# Band gap and effective electron mass calculated for crystals that contain magnesium

Calculated values of the band gap and effective electron mass are reported for 10 crystals that contain magnesium. CP2K 2026.2 was used throughout, with PBE as the method. All calculations were performed on geometries previously relaxed with PBEsol. Unlike the other columns, the mean atomic mass is determined by the composition alone and was not calculated.

```
crystal	mean atomic mass (u)	band gap (eV)	electron mass (mₑ)
MgZnCd2O4 (Pm)	47.31	0.54	0.1
MgZn6CdO8 (Cm)	41.06	0.85	0.2
MgGa2In2CdO8 (Pm)	45.27	1.26	0.2
Mg5CdO6 (C2/m)	27.49	2.96	0.3
MgAl4CdO8 (F-43m)	26.62	3.64	0.3
Na2MgGeO4 (C2/m)	25.86	2.81	0.3
Lu2MgO4 (I4/mmm)	62.61	3.32	0.3
Mg3ZnSi4N8 (P1)	22.67	3.79	0.4
Lu2MgTiO6 (P4/mmm)	51.81	2.06	0.6
MgZrO3 (Pnma)	32.71	4.13	1.0
```

A tendency for the effective electron mass to be larger in crystals whose band gap is larger can be seen in the table. A deviation is observed for MgAl4CdO8 compared with Lu2MgTiO6. Its band gap is larger (3.64 eV against 2.06 eV), but its effective electron mass (0.3 mₑ) is smaller than that of Lu2MgTiO6 (0.6 mₑ).

When the crystals are grouped, the 5 that contain cadmium show a mean effective electron mass of 0.2 mₑ, while the remainder show 0.5 mₑ. Among the crystals considered, MgZrO3 has the largest effective electron mass, at 1.0 mₑ, while the smallest effective electron mass, 0.1 mₑ, is obtained for MgZnCd2O4. With PBE, the calculated band gaps typically fall short of those obtained by measurement.